# Calculated elastic constant C12, transverse speed of sound and maximum zone-centre phonon frequency without LO shift of crystals that contain tantalum

The table lists 15 crystals that contain tantalum with their elastic constant C12, transverse speed of sound and maximum zone-centre phonon frequency without LO shift. We calculate all values with PET-MAD-S 1.6 in UPET.

```
crystal,structure,C12 (GPa),transverse speed of sound (km/s),"max. phonon at Γ, no LO shift (cm⁻¹)"
TaRuGe,P-6m2,248.86,2.0,243.43
TaNbRu6,P4/mmm,215.63,2.6,213.53
TaRu3,Cu3Au type,215.40,2.4,214.77
TaN,wurtzite,213.89,2.7,703.60
TaW2N3,P-6m2,184.14,2.8,454.03
ZrTa5CN5,P3m1,181.49,3.6,709.26
Ta2NbRu3,P4/mmm,134.79,1.9,176.74
TaW7,P-4m2,130.23,2.5,248.50
Ta4Cu3,P6/mmm,125.56,2.7,304.36
TaVSi,P3m1,125.30,1.9,395.11
Ta3WC4,Pm-3m,101.31,3.2,556.21
TiTaAlRu,P4mm,101.28,2.5,312.31
HfTaSiC,R3m,97.72,2.6,613.08
Ta3NbC4,I4/mmm,78.48,3.3,610.16
HfTaAl4,F-43m,61.92,3.7,543.01
```

As a rule, a higher transverse speed of sound comes with a higher maximum zone-centre phonon frequency without LO shift. The rule is a tendency, not a law. An exception is TaNbRu6 against TaVSi. Its transverse speed of sound is higher (2.6 km/s against 1.9 km/s), yet its maximum zone-centre phonon frequency without LO shift is lower (213.53 cm⁻¹ against 395.11 cm⁻¹). The mean transverse speed of sound is 3.2 km/s for the 4 crystals that contain carbon and 2.5 km/s for all others.